## Calculated density and volume per atom of crystals of space group P4/mmm

I run WC calculations in SIESTA for 15 crystals of space group P4/mmm, and the table shows the resulting density and volume per atom. The column with the mean atomic mass needs no calculation beyond the formula.

| crystal | density (g/cm³) | volume per atom (Å³) | mean atomic mass (u) |
|---|---|---|---|
| CsKICl | 3.073 | 45.2 | 83.6 |
| Na2TiCrO6 | 3.788 | 10.6 | 24.2 |
| NaLaSn2S6 | 3.924 | 25.0 | 59.2 |
| Ca2ZrSnO6 | 4.742 | 13.5 | 38.6 |
| Al2SbAs | 4.891 | 21.3 | 62.7 |
| SrCaNb2O6 | 5.294 | 12.8 | 41.0 |
| BaSrO2 | 5.599 | 19.1 | 64.2 |
| Ga2TeS | 5.700 | 21.8 | 74.8 |
| Sr2ZrSnO6 | 5.762 | 13.9 | 48.1 |
| K2TaNbO6 | 5.861 | 12.7 | 44.8 |
| GeSnTe2 | 6.351 | 29.2 | 111.6 |
| Ba2ZrSnO6 | 6.671 | 14.5 | 58.1 |
| AlAg | 6.856 | 16.3 | 67.4 |
| BaSn2PbO6 | 7.988 | 14.1 | 67.8 |
| Ta3Pt5W2 | 20.044 | 15.6 | 188.6 |

Na2TiCrO6 has the smallest volume per atom, 10.6 Å³, and CsKICl the largest, 45.2 Å³. I see a tendency for the mean atomic mass to be higher in crystals whose volume per atom is larger. Compare NaLaSn2S6 with Ta3Pt5W2. The volume per atom is 25.0 Å³ for NaLaSn2S6 and 15.6 Å³ for Ta3Pt5W2. The mean atomic mass is 59.2 u and 188.6 u. So NaLaSn2S6 has the larger volume per atom and yet the lower mean atomic mass. Whether all of these crystals can be made is not something these calculations show, and some exist only on paper.